## Results for crystals of three elements: calculated band gap, shortest interatomic distance and c/a ratio

The 10 crystals of three elements considered here were each calculated with r2SCAN, using the unnamed code, and their band gap, shortest interatomic distance and c/a ratio are collected in the table.

\begin{tabular}{lrrrr}
\hline
crystal & structure & band gap (eV) & shortest distance (Å) & c/a \\
\hline
CoPdO2 & R-3m & 0.00 & 1.89 & 6.28 \\
TlRhO2 & R-3m & 0.00 & 2.06 & 6.00 \\
LiNbSe2 & P6\_3/mmc & 0.74 & 2.62 & 3.85 \\
LiAlH4 & I4\_1/a & 4.56 & 1.63 & 2.25 \\
CuInS2 & chalcopyrite & 0.36 & 2.31 & 2.02 \\
ZnSiP2 & chalcopyrite & 1.55 & 2.26 & 1.95 \\
CdGeAs2 & chalcopyrite & 0.10 & 2.45 & 1.89 \\
MgAl2C2 & P-3m1 & 2.13 & 2.00 & 1.72 \\
KNbO3 & P4mm & 2.00 & 1.84 & 1.03 \\
ZrSiO4 & I4\_1/amd & 5.25 & 1.62 & 0.90 \\
\hline
\end{tabular}

On the whole, a larger c/a ratio is accompanied by a smaller band gap. LiAlH4 and CdGeAs2 go against this tendency. LiAlH4 has the larger c/a ratio of the two (2.25 against 1.89). Yet its band gap is larger: 4.56 eV against 0.10 eV.